## Results for films that contain arsenic: electron affinity, ionisation energy and band gap

Each row of the table is one of 7 films that contain arsenic, with its electron affinity, ionisation energy and band gap as obtained from HSE06 calculations in VASP. The crystal structures used here were relaxed beforehand with PBE.

```
crystal,crystal structure,film,electron affinity (eV),ionisation energy (eV),band gap (eV)
Al5As4P(11-20),R3m,6.0 Å,4.897,5.86,0.960
Al2AsP(100),P-4m2,13.9 Å,4.316,5.93,1.618
Ga3Sb2As(100),Imm2,4.3 Å,3.591,5.39,1.798
Al2Ga2InAs5(010),Cm,4.1 Å,3.442,5.83,2.393
GaIn2Sb2As(11-20),P3m1,4.5 Å,3.559,5.33,1.775
Ga3As2P(010),Imm2,12.0 Å,3.709,5.43,1.721
Al5As2P3(11-20),R3m,5.9 Å,4.929,5.94,1.006
```

Across most of the table, the crystals with a higher ionisation energy are also the ones with a larger electron affinity. Ga3Sb2As(100) and Al2Ga2InAs5(010) are one counterexample. The ionisation energy of Al2Ga2InAs5(010) (5.83 eV) is higher than that of Ga3Sb2As(100) (5.39 eV), but the electron affinity of Al2Ga2InAs5(010) (3.442 eV) is smaller than that of Ga3Sb2As(100) (3.591 eV). The ionisation energy ranges from 5.33 eV for GaIn2Sb2As(11-20) to 5.94 eV for Al5As2P3(11-20). If only the 4 crystals that contain aluminium are considered, the mean ionisation energy is 5.89 eV. The remaining crystals give a mean of 5.38 eV.